**Crystals of three elements: mean nearest-neighbour distance and density**

Calculated values of the mean nearest-neighbour distance and density follow for 8 crystals of three elements. The method is MACE-MPA-0, and the program is MACE. The mean atomic mass comes from the formula alone, not from the calculations.

| crystal | mean nearest-neighbour distance (Å) | density (g/cm³) | mean atomic mass (u) |
|---|---|---|---|
| TiHgPt2 (Heusler) | 2.819 | 15.4 | 159.7 |
| Hf2SeN (Pmm2) | 2.441 | 11.8 | 112.5 |
| CuAg3I4 (P-43m) | 2.732 | 5.4 | 111.8 |
| WMo2N3 (P6_3/mmc) | 2.175 | 11.6 | 69.6 |
| K3MoBr6 (Fm-3m) | 2.941 | 3.1 | 69.3 |
| BaSr3O4 (Pm-3m) | 2.656 | 5.1 | 58.0 |
| Ta2CoO6 (C2/m) | 1.902 | 7.5 | 57.4 |
| Ti2NbAl6 (C222) | 2.734 | 3.8 | 38.9 |

In the table, TiHgPt2 has the highest density, at 15.4 g/cm³, and K3MoBr6 has the lowest density, at 3.1 g/cm³. A higher mean atomic mass generally goes with a higher density. An exception: K3MoBr6, with a higher mean atomic mass than Ta2CoO6 (69.3 u against 57.4 u), has a density of 3.1 g/cm³, which is lower than the 7.5 g/cm³ of Ta2CoO6. Although the atoms of K3MoBr6 are heavier on average than those of Ta2CoO6, the density of K3MoBr6 is lower. This follows from the volume per atom, which is 37.19 Å³ for K3MoBr6 and 12.68 Å³ for Ta2CoO6. Since density is mean atomic mass over volume per atom, the larger volume accounts for the difference. For Hf2SeN, the mean atomic mass is 112.5 u and the density is 11.8 g/cm³. For CuAg3I4, these are 111.8 u and 5.4 g/cm³. The mean atomic mass is nearly the same, the density clearly is not.